**Table of outward shift of the neighbours, maximum shift of a host atom and defect formation energy for point defects in crystals that contain indium**

For 15 point defects in crystals that contain indium, the table gives outward shift of the neighbours, maximum shift of a host atom and defect formation energy as calculated with PET-MAD-S 1.6 in UPET.

| crystal | crystal structure | defect | mean outward shift of neighbours (Å) | max. shift of a host atom (Å) | defect formation energy (eV) |
|---|---|---|---|---|---|
| Al2GaIn3Sb6 | Cm | Sb vacancy (site 2 of 6), cell of 35 atoms | -0.73 | 3.0 | 2.959 |
| Ga4In3Sb6As | Cm | In vacancy (site 2 of 3), cell of 27 atoms | -0.33 | 0.5 | 2.643 |
| Al3InSb2AsP | Pmm2 | In-on-P antisite, cell of 32 atoms | 0.18 | 0.3 | 2.607 |
| In2AsP | Cm | In vacancy (site 3 of 6), cell of 23 atoms | -0.20 | 0.3 | 4.034 |
| Al3InPN3 | Cm | In-on-Al antisite (site 1 of 3), cell of 24 atoms | 0.12 | 0.2 | 2.022 |
| AlIn2P3 | P-3m1 | P vacancy (next to 3 Al and 3 In), cell of 23 atoms | 0.15 | 0.2 | 0.191 |
| AlInSbAs | R3m | Sb-on-Al antisite, cell of 28 atoms | 0.17 | 0.2 | 0.545 |
| LiIn2CuTe4 | I-4 | Li vacancy, +2% biaxial strain in the (001) plane, cell of 31 atoms | -0.16 | 0.2 | 2.132 |
| AlGaIn2Sb2As2 | Pmm2 | Al-on-In antisite, cell of 32 atoms | -0.14 | 0.1 | -0.238 |
| In3AsP2 | P-3m1 | In vacancy (next to 3 As and 3 P), cell of 23 atoms | 0.08 | 0.1 | 2.495 |
| GaIn2As3 | P3m1 | As-on-Ga antisite, cell of 24 atoms | 0.07 | 0.1 | 1.756 |
| In2Ag9Au | P4/mmm | In vacancy, cell of 23 atoms | -0.04 | 0.1 | 1.073 |
| ScInN2 | R-3m | Sc-on-In antisite, cell of 28 atoms | -0.04 | 0.0 | -4.566 |
| Li2InAg | F-43m | Ag-on-Li antisite (next to 4 Ag and 4 Li), cell of 32 atoms | 0.00 | 0.0 | 0.553 |
| Hf3InN4 | Pm-3m | Hf-on-In antisite, cell of 32 atoms | -0.01 | 0.0 | -4.599 |

Crystals with a higher defect formation energy mostly have a larger maximum shift of a host atom as well. Compare the In vacancy in In3AsP2 with the P vacancy in AlIn2P3: defect formation energy 2.495 eV against 0.191 eV, maximum shift of a host atom 0.1 Å against 0.2 Å. The defect formation energy of the In vacancy in In3AsP2 is higher, and still its maximum shift of a host atom is smaller. The highest defect formation energy in the table belongs to the In vacancy in In2AsP, 4.034 eV, the lowest to the Hf-on-In antisite in Hf3InN4, -4.599 eV. The 3 crystals that contain nitrogen have a mean defect formation energy of -2.381 eV, the others one of 1.729 eV.

The defects are neutral, and their energies refer to atoms exchanged with the pure elements.